The 20 crystals that contain boron in the table below were calculated with PET-OMat-S in UPET, and for each we give the maximum zone-centre phonon frequency without LO shift and mean nearest-neighbour distance.

\begin{tabular}{lrr}
\hline
crystal & max. phonon at Γ, no LO shift (cm⁻¹) & mean nearest-neighbour distance (Å) \\
\hline
Ga2BSbAs2 (Cm) & 572.2 & 2.28 \\
In3BAs2P2 (Pm) & 550.6 & 2.34 \\
Sc2B2SbP3 (Fmm2) & 687.6 & 2.17 \\
Ni4BC (I422) & 486.8 & 2.11 \\
Al2BSbAs2 (P3m1) & 551.5 & 2.38 \\
ScAlB4 (Pmmm) & 932.4 & 1.97 \\
Al2MoB2 (Imm2) & 841.8 & 2.03 \\
In2B5Sb5P2 (Cm) & 644.7 & 2.22 \\
NaAg2BN2 (I4/mmm) & 1647.7 & 1.96 \\
InB2As2P (P3m1) & 741.0 & 2.14 \\
VGe2B (P3m1) & 447.6 & 2.22 \\
OsBC (P6\_3mc) & 841.8 & 1.83 \\
Os2B3C (Pmn2\_1) & 898.4 & 1.87 \\
CrFeBSb (Pmn2\_1) & 613.9 & 2.18 \\
CoNiB2 (Pmc2\_1) & 720.7 & 1.96 \\
Y2In3BN6 (Cm) & 1167.9 & 2.00 \\
TiFeB2 (Pmn2\_1) & 802.6 & 2.00 \\
GaInBP3 (P3m1) & 711.1 & 2.21 \\
In2BN3 (P6\_3mc) & 1179.5 & 1.87 \\
CdGeB2C (Pmn2\_1) & 1125.3 & 1.95 \\
\hline
\end{tabular}

Looking at the maximum zone-centre phonon frequency without LO shift, the largest value belongs to NaAg2BN2 (1647.7 cm⁻¹) and the smallest to VGe2B (447.6 cm⁻¹). As a rule, though not a strict one, the maximum zone-centre phonon frequency without LO shift decreases as the mean nearest-neighbour distance increases. One exception is given by In2B5Sb5P2 and Ni4BC: the mean nearest-neighbour distance is larger for In2B5Sb5P2 (2.22 Å) than for Ni4BC (2.11 Å), while the maximum zone-centre phonon frequency without LO shift is higher for In2B5Sb5P2 (644.7 cm⁻¹) than for Ni4BC (486.8 cm⁻¹). Averaged over the 3 crystals that contain nitrogen, the maximum zone-centre phonon frequency without LO shift is 1331.7 cm⁻¹. For the remaining crystals it is 715.9 cm⁻¹. Although their mean nearest-neighbour distance is nearly identical, 1.96 Å for NaAg2BN2 and 1.95 Å for CdGeB2C, the two differ clearly in maximum zone-centre phonon frequency without LO shift, with 1647.7 cm⁻¹ and 1125.3 cm⁻¹. It should be kept in mind that calculations like these do not show whether each of these crystals can be made, and some have so far existed only on paper.